The transverse speed of sound and elastic constant C44 of 10 crystals that contain sulfur are given below. These values come from calculations with Stillinger-Weber in LAMMPS. Calculations of this kind do not tell us whether all of these crystals can be made. Some of them exist only on paper.

| crystal | transverse speed of sound (km/s) | C44 (GPa) |
|---|---|---|
| Zn3Hg3Se2S4 (P3m1) | 2.072 | 24.14 |
| Zn2Hg3Se2S3 (R3m) | 2.019 | 24.77 |
| Cd5Te2SeS2 (R3m) | 2.196 | 25.65 |
| Zn6TeS5 (P31m) | 2.553 | 26.08 |
| ZnCd2HgSe2S2 (R3m) | 2.359 | 29.43 |
| Zn3CdSe2S2 (R3m) | 2.611 | 30.12 |
| Cd4TeS3 (P3m1) | 2.517 | 30.94 |
| Zn5CdSe4S2 (R3) | 2.611 | 30.97 |
| Cd5HgSeS5 (P3m1) | 2.579 | 33.40 |
| CdS (zinc blende) | 2.937 | 46.58 |

Next we compare the elastic constant C44 with the transverse speed of sound. Crystals with a higher elastic constant C44 mostly have a higher transverse speed of sound as well. An example against the trend is Cd5HgSeS5 compared with Zn3CdSe2S2. With 33.40 GPa against 30.12 GPa, Cd5HgSeS5 has the higher elastic constant C44. Its transverse speed of sound, however, is lower: 2.579 km/s against 2.611 km/s. For CdS the elastic constant C44 is 46.58 GPa, the highest value in the table. For Zn3Hg3Se2S4 it is 24.14 GPa, the lowest value. The mean elastic constant C44 depends on the group. It is 32.44 GPa for the 7 crystals that contain cadmium. It is 25.00 GPa for those that do not.